Table of density, shear modulus and volume per atom for crystals that contain tantalum

The density, shear modulus and volume per atom in this table rest on calculations with SevenNet-l3i5 in SevenNet and cover 11 crystals that contain tantalum.

| crystal | density (g/cm³) | shear modulus (GPa) | volume per atom (Å³) |
|---|---|---|---|
| LiTaGeO5 (Pnma) | 5.6 | 49 | 12.623 |
| Ti2TaNbO8 (Pm) | 6.0 | 78 | 11.540 |
| TaBiN2Cl2 (Cmmm) | 7.2 | 41 | 18.844 |
| TaNb2P3 (Amm2) | 7.9 | 125 | 16.038 |
| TiTaV2C4 (P2/m) | 8.0 | 162 | 9.881 |
| TaAs (wurtzite) | 10.3 | 33 | 20.676 |
| Ta3Nb3Fe7 (R3m) | 11.0 | 67 | 14.124 |
| Ta6P5C (P2/m) | 11.2 | 53 | 15.465 |
| Ta2CrC3 (C2/m) | 11.9 | 144 | 10.471 |
| TaVWC3 (P3m1) | 12.2 | 114 | 10.255 |
| Hf2Ta3MnSb2 (Pm) | 13.0 | 46 | 19.098 |

At 162 GPa, the shear modulus of TiTaV2C4 is the highest in the table. The lowest shear modulus belongs to TaAs, with 33 GPa. As a rule, the volume per atom is smaller where the shear modulus is higher, with some exceptions. Compared with LiTaGeO5, TaNb2P3 has a higher shear modulus (125 GPa against 49 GPa) and still a volume per atom that is larger (16.038 Å³ against 12.623 Å³). The mean shear modulus is 118 GPa for the 4 crystals that contain carbon and 63 GPa for all other entries.